# Crystals of space group Amm2: mean nearest-neighbour distance, formation energy and density

For 16 crystals of space group Amm2 we compute the mean nearest-neighbour distance, formation energy and density with PBEsol, using GPAW 26.7.0, and collect the results in the table below. The column of mean atomic masses follows from the formulas and owes nothing to the calculations.

```
crystal       mean nearest-neighbour distance (Å)  mean atomic mass (u)  formation energy (eV/atom)  density (g/cm³)
TiVB2                                        2.03                    30                      -0.878             5.20
Si5SnC2                                      2.06                    35                       0.360             3.74
Mg5Ag3                                       2.82                    56                      -0.137             4.89
TiTaAl4                                      2.71                    56                      -0.339             5.93
Mo2Si3Ge                                     2.60                    58                      -0.493             7.05
ZrMoH                                        2.00                    63                      -0.157             8.06
Zn4AlGa7                                     2.58                    65                       0.015             6.02
SnPbSb2Cl2O4                                 2.37                    70                      -1.328             6.51
TiTaAl2                                      2.80                    71                      -0.319             7.29
Zr3Cu2Pd2Si2                                 2.52                    74                      -0.777             7.84
Ca2AgSn                                      3.05                    77                      -0.491             4.69
ZrHfPb2O6                                    2.09                    78                      -2.550             9.05
NiCu2Ag3Sn2                                  2.70                    93                       0.023             9.76
GaIn3Sb4                                     2.73                   113                      -0.084             5.70
Ni2Pt4Ge3                                    2.45                   124                      -0.342            14.41
Hf2Al3Au3                                    2.78                   129                      -0.464            12.33
```

The density spans a range from 3.74 g/cm³ for Si5SnC2 to 14.41 g/cm³ for Ni2Pt4Ge3. Crystals with a higher mean atomic mass mostly have a higher density as well. Compare GaIn3Sb4 with ZrMoH. The mean atomic mass of GaIn3Sb4 is higher (113 u against 63 u), while its density is lower (5.70 g/cm³ against 8.06 g/cm³). What makes GaIn3Sb4 less dense than ZrMoH, in spite of its heavier atoms, is the volume per atom. It amounts to 32.81 Å³ for GaIn3Sb4 and to 12.93 Å³ for ZrMoH. The tendency fails again for Ca2AgSn and Mo2Si3Ge. Ca2AgSn has the higher mean atomic mass, 77 u against 58 u, while its density of 4.69 g/cm³ remains lower than the 7.05 g/cm³ we find for Mo2Si3Ge. The heavier atoms of Ca2AgSn would by themselves make it denser than Mo2Si3Ge. The room they take up reverses this: the volume per atom is 27.18 Å³ for Ca2AgSn and 13.69 Å³ for Mo2Si3Ge. Consider Ca2AgSn and ZrHfPb2O6. Their mean atomic mass nearly coincides at 77 u and 78 u, while the density takes the distinct values 4.69 g/cm³ and 9.05 g/cm³.